Table of defect formation energy and density of states near the Fermi level for point defects in crystals that contain titanium

The defect formation energy and density of states near the Fermi level in this table belong to 12 point defects in crystals that contain titanium and result from calculations with PBEsol in GPAW.

```
crystal,crystal structure,defect,defect formation energy (eV),DOS within 0.4 eV of the Fermi level (states/eV per atom)
TiTaSi4,Amm2,"Ta-on-Si antisite (site 3 of 4), cell of 30 atoms",1.447,0.404
ScTiH4,R-3m,"Sc-on-Ti antisite, cell of 24 atoms",-0.533,0.281
TiNbAlC,P-6m2,"Al-on-C antisite, +0.5% biaxial strain in the (0001) plane, cell of 32 atoms",6.059,0.376
TiTaAl6,Cmmm,"Al vacancy (site 2 of 3), cell of 31 atoms",2.763,0.441
TiTaSi2,R-3m,"Ta vacancy, cell of 27 atoms",1.704,0.626
Ti2AlGa,Cmmm,"Al vacancy, +0.75% biaxial strain in the (100) plane, cell of 31 atoms",2.630,0.863
Ti2TaNbSi8,Cm,"Nb-on-Ti antisite, cell of 24 atoms",0.615,0.416
Ti3TaSi4,Pmmm,"Si vacancy (site 1 of 2), cell of 31 atoms",2.266,0.652
Ti3Sn,P6_3/mmc,"Sn-on-Ti antisite, cell of 24 atoms",-0.040,1.133
Ti2Mo2C3,R3m,"Mo-on-Ti antisite (site 2 of 2), cell of 28 atoms",0.882,0.494
Ti2Al12WMo,I4/mmm,"W-on-Al antisite (next to 8 Al, 2 Mo and 2 W), cell of 32 atoms",1.389,0.393
Ti3NbSi4,Pmmm,"Ti-on-Nb antisite, +1% biaxial strain in the (001) plane, cell of 32 atoms",-0.325,0.624
```

This set of crystals shows no clear link between defect formation energy and density of states near the Fermi level. Each defect carries no charge. Atoms that enter or leave the crystal come from or go to the pure elements.